## Values of density of states near the Fermi level, distance to the site's neighbours and substitution energy across sulfur-doped crystals

For 8 sulfur-doped crystals, the density of states near the Fermi level, distance to the site's neighbours and substitution energy were calculated with r2SCAN+D3(BJ)-ATM using the unnamed plane-wave code and are given below.

```
crystal,crystal structure,defect,DOS within 0.4 eV of the Fermi level (states/eV per atom),mean distance to neighbours (Å),substitution energy (eV)
Zr3CN,R3c,"S-doped, cell of 30 atoms",0.54,2.47,-1.5
Pt3Te4,R-3m,"S-doped, cell of 28 atoms",0.31,2.49,0.2
Sc5PN4,R-3m,"S-doped, cell of 40 atoms",0.15,2.43,1.0
Sr2Cu3O5,Cmmm,"S-doped, cell of 40 atoms",0.25,2.09,2.3
BaRuO3,P6_3/mmc,"S-doped, cell of 30 atoms",0.65,2.27,3.1
LaCuO3,R-3c,"S-doped, cell of 40 atoms",0.25,2.12,3.3
NbO,Pm-3m,"S-doped, cell of 24 atoms",0.38,2.31,4.1
HfB2,P6/mmm,"S-doped, cell of 54 atoms",0.17,1.98,5.1
```

A higher substitution energy mostly goes with a smaller distance to the site's neighbours. The trend does not hold for S-doped NbO and S-doped Sr2Cu3O5. Although the substitution energy of S-doped NbO is higher (4.1 eV versus 2.3 eV), its distance to the site's neighbours, 2.31 Å, is larger than that of S-doped Sr2Cu3O5, 2.09 Å. S-doped Pt3Te4 has the largest distance to the site's neighbours in the table at 2.49 Å, while S-doped HfB2 has the smallest at 1.98 Å.

Only neutral defects are treated, with energies computed for exchange of atoms with the pure elements.